This memo reports the net spin moment per atom and density of states near the Fermi level of 9 crystals that contain iron. All values were calculated with LDA using SIESTA. All crystal structures had been relaxed with PBEsol before the present calculations were made.

```
crystal,net moment per atom (μB),DOS within 0.2 eV of the Fermi level (states/eV per atom)
FePdB (Ima2),0.775,0.70
MnFe3NiPt (Pm),1.418,1.34
Fe3Co2 (Fmmm),2.065,1.32
Sr2MnFeO6 (Fm-3m),0.641,0.41
MnFeCo3Pd3 (P2/m),1.514,1.02
Fe2CoPd (Cmcm),1.816,0.74
FePdB2 (Amm2),0.317,0.45
Fe5Co4Pt (P4/mmm),2.066,0.84
SrHfFe2O6 (R32),0.590,0.41
```

Despite closely similar values of net spin moment per atom (2.065 μB for Fe3Co2, 2.066 μB for Fe5Co4Pt), the density of states near the Fermi level is 1.32 states/eV per atom for Fe3Co2 and 0.84 states/eV per atom for Fe5Co4Pt. In general, crystals with a larger net spin moment per atom also have a higher density of states near the Fermi level, although the relation is not strict. This does not hold for Fe5Co4Pt and MnFe3NiPt. The net spin moment per atom is 2.066 μB for Fe5Co4Pt and 1.418 μB for MnFe3NiPt, whereas the density of states near the Fermi level is 0.84 states/eV per atom for Fe5Co4Pt and 1.34 states/eV per atom for MnFe3NiPt, so that the density of states near the Fermi level of Fe5Co4Pt is lower.